Calculated minimum direct gap, effective electron mass and formation energy of crystals of three elements

The following table covers 11 crystals of three elements. Their minimum direct gap, effective electron mass and formation energy are not measured values but results of PBEsol calculations that I carried out with GPAW. The mean atomic mass in the table is not a result of the calculations but follows from the chemical formula.

```
crystal   structure  minimum direct gap (eV)  electron mass (mₑ)  mean atomic mass (u)  formation energy (eV/atom)
Sc3InO6          Pc                      3.8                0.58                 34.57                     -3.0760
LuAsO4     I4_1/amd                      3.6                0.40                 52.31                     -2.3628
MgHfO3         Cmce                      3.4                0.56                 50.16                     -3.1413
Mg4IBr7          Cm                      2.9                0.27                 65.29                     -1.5549
Hf2SiN4          Cc                      2.4                1.30                 63.01                     -1.3981
Mg2Zn3O5       Imm2                      1.4                0.24                 32.47                     -1.9267
Zn2SnO4        Pbam                      1.3                0.17                 44.78                     -1.5608
Ba2PCl         R-3m                      1.0                0.44                 85.27                     -1.6997
Al4SbAs3       Pmm2                      0.8                0.20                 56.81                     -0.3377
BaTeSe           Cc                      0.5                0.13                114.63                     -1.2549
CuAgBr2        P3m1                      0.3                0.12                 82.81                     -0.3373
```

The table shows a general trend of lower formation energies in crystals with larger minimum direct gaps. Hf2SiN4 does not fit this tendency: its minimum direct gap is larger than that of Ba2PCl (2.4 eV against 1.0 eV), yet its formation energy is higher (-1.3981 eV/atom against -1.6997 eV/atom). The 5 crystals that contain oxygen have a mean minimum direct gap of 2.7 eV, and the others one of 1.3 eV.